### Net spin moment per atom and band gap for crystals that contain aluminium, as calculated

For 8 crystals that contain aluminium, the table gives the net spin moment per atom and band gap. These are calculated values, obtained with HSE06 in the unnamed plane-wave code. We did not relax the structures with the same method: that step had already been done with PBE. Some of these crystals exist only on paper, and calculations like these do not show which of them can be made.

```
crystal     structure  net moment per atom (μB)  band gap (eV)
VCr2AlO6           R3                      0.80           3.25
AlInCu2O4        P3m1                      0.14           0.00
La2AlRuO6      P4/mmm                      0.10           0.00
CrAlCdS4         Imma                      0.43           2.22
AlFe6AsN2       I-42m                      0.62           0.00
AlCuSb4O12       P2/m                      0.00           0.00
VAlNi2O6           R3                      0.40           1.77
MnAl2FeF10       C2/m                      0.64           4.59
```

If we compare two crystals, the one with the larger net spin moment per atom will in most cases also have the larger band gap. One exception: AlFe6AsN2 has a larger net spin moment per atom than VAlNi2O6 (0.62 μB against 0.40 μB), while its band gap is smaller (0.00 eV against 1.77 eV). Splitting the table in two, we find a mean net spin moment per atom of 0.29 μB for the 5 crystals that contain oxygen and of 0.56 μB for the rest.